For 9 crystals of four elements, the densities of states near the Fermi level were calculated with LDA using CP2K. The results are collected in the following table. Prior to these calculations, all structures were relaxed with PBE+D3(BJ). The mean atomic mass requires no calculation of the crystal, as it is fixed by the chemical formula.

```
crystal             mean atomic mass (u)  DOS within 0.2 eV of the Fermi level (states/eV per atom)
CrMoGe2Te6 (R3)                   105.88                                                       1.59
In2HSe2I (Pmm2)                    85.92                                                       0.53
VAlSe2S2 (Pm)                      50.00                                                       0.43
ZnAg2SiSe4 (P-3m1)                 78.14                                                       0.41
ZnAg2SiS4 (P-3m1)                  54.68                                                       0.39
GaSbTeSe2 (C2/m)                   95.41                                                       0.32
TiSnSe3S (Pm)                      72.59                                                       0.28
Ga2B3PN4 (R3m)                     25.89                                                       0.15
Al2B2SbN3 (P3m1)                   29.92                                                       0.09
```

In general, the mean atomic mass is higher where the density of states near the Fermi level is higher, with some exceptions. Not every pair follows the trend, however. VAlSe2S2 has a higher density of states near the Fermi level than GaSbTeSe2, with 0.43 states/eV per atom compared with 0.32 states/eV per atom, but its mean atomic mass of 50.00 u is lower than the 95.41 u of GaSbTeSe2. The highest density of states near the Fermi level in the table belongs to CrMoGe2Te6 (1.59 states/eV per atom), the lowest to Al2B2SbN3 (0.09 states/eV per atom).